This section collects the minimum direct gap, ionisation energy and electron affinity of 7 films with (001) faces that contain oxygen. Every value was obtained from WC calculations carried out in GPAW 26.7.0. The crystal structures were not relaxed with the method used for the properties but, in a preceding step, with r2SCAN.

| crystal | crystal structure | film | minimum direct gap (eV) | ionisation energy (eV) | electron affinity (eV) |
|---|---|---|---|---|---|
| BeO(001) | P4_2/mnm | 13.4 Å | 5.6 | 6.99 | 1.43 |
| CsReO4(001) | I4_1/amd | 14.7 Å | 4.2 | 7.37 | 3.21 |
| YAsO4(001) | I4_1/a | 11.1 Å | 3.9 | 7.35 | 3.47 |
| TiO2(001) | Pnma | 18.1 Å | 2.6 | 6.58 | 4.10 |
| ZrTiO4(001) | C2/m | 21.7 Å | 2.6 | 6.24 | 3.83 |
| GeO2(001) | P4_12_12 | 18.0 Å | 2.3 | 7.99 | 5.75 |
| MgGeO3(001) | Pnma | 9.9 Å | 2.0 | 6.79 | 4.82 |

The electron affinity and the minimum direct gap broadly move in opposite directions. Where the electron affinity is larger, the minimum direct gap is usually smaller. The trend does not hold for every pair. For GeO2(001) the electron affinity is 5.75 eV, larger than the 4.82 eV of MgGeO3(001), but the minimum direct gap of GeO2(001) is 2.3 eV, which is larger than the 2.0 eV found for MgGeO3(001). Of the crystals listed, BeO(001) has the largest minimum direct gap (5.6 eV), while the smallest minimum direct gap belongs to MgGeO3(001) (2.0 eV).